# Crystals of two elements, calculated minimum direct gaps

For 8 crystals of two elements we have calculated the minimum direct gaps with LDA, and the runs were done in GPAW. The results are tabulated below. Before these calculations, all structures were relaxed with PBEsol. Unlike the other columns, the mean atomic mass is not a computed quantity but follows from the formula.

| crystal | minimum direct gap (eV) | mean atomic mass (u) |
|---|---|---|
| In2Te3 (I4_1md) | 1.1 | 122.5 |
| OsSe2 (Pnnm) | 0.8 | 116.1 |
| ZrSe2 (Pca2_1) | 0.7 | 83.1 |
| KI (rock salt) | 3.6 | 83.0 |
| HfO2 (Pbca) | 3.9 | 70.2 |
| Ta2O5 (Pmmn) | 2.7 | 63.1 |
| GaP (Pa-3) | 0.2 | 50.3 |
| Al2O3 (P3_121) | 3.5 | 20.4 |

- Of the crystals listed, HfO2 has the largest minimum direct gap, at 3.9 eV, whilst GaP has the smallest, at 0.2 eV.
- In this table there is no clear relation between mean atomic mass and minimum direct gap.
- Taking only the 3 crystals that contain oxygen gives a mean minimum direct gap of 3.4 eV. The rest of the table gives 1.3 eV.
- Although the mean atomic mass of ZrSe2 (83.1 u) is close to that of KI (83.0 u), the minimum direct gap is quite different, 0.7 eV for ZrSe2 and 3.6 eV for KI.